The formation energy and volume per atom in this table belong to 11 crystals of space group I4/mmm that contain indium and result from calculations with PBEsol in Quantum ESPRESSO. The mean atomic mass is not a result of the calculations. It follows directly from the formula.

\begin{tabular}{lrrr}
\hline
crystal & mean atomic mass (u) & formation energy (eV/atom) & volume per atom (Å³) \\
\hline
Ba3In2O5F2 & 63.30 & -2.573 & 16.49 \\
Ba3In2O6 & 67.06 & -2.200 & 17.12 \\
Ba2In2O5 & 64.92 & -1.947 & 16.84 \\
Sc4InN5 & 36.47 & -1.630 & 11.43 \\
Cs2AlInBr2Cl4 & 70.92 & -1.598 & 31.41 \\
Sc2InN3 & 41.13 & -1.315 & 11.63 \\
Sc2AlInN4 & 35.97 & -1.236 & 10.87 \\
InPd3 & 108.52 & -0.472 & 15.63 \\
YGaIn2N4 & 55.54 & -0.402 & 12.32 \\
BaIn4 & 119.32 & -0.394 & 29.36 \\
SrIn4 & 109.38 & -0.304 & 28.38 \\
\hline
\end{tabular}

You can see a tendency for the volume per atom to be larger where the mean atomic mass is higher. Compare InPd3 and Ba3In2O6: the mean atomic mass is 108.52 u for InPd3 and 67.06 u for Ba3In2O6, while the volume per atom is 15.63 Å³ and 17.12 Å³. So InPd3 has the higher mean atomic mass but a smaller volume per atom.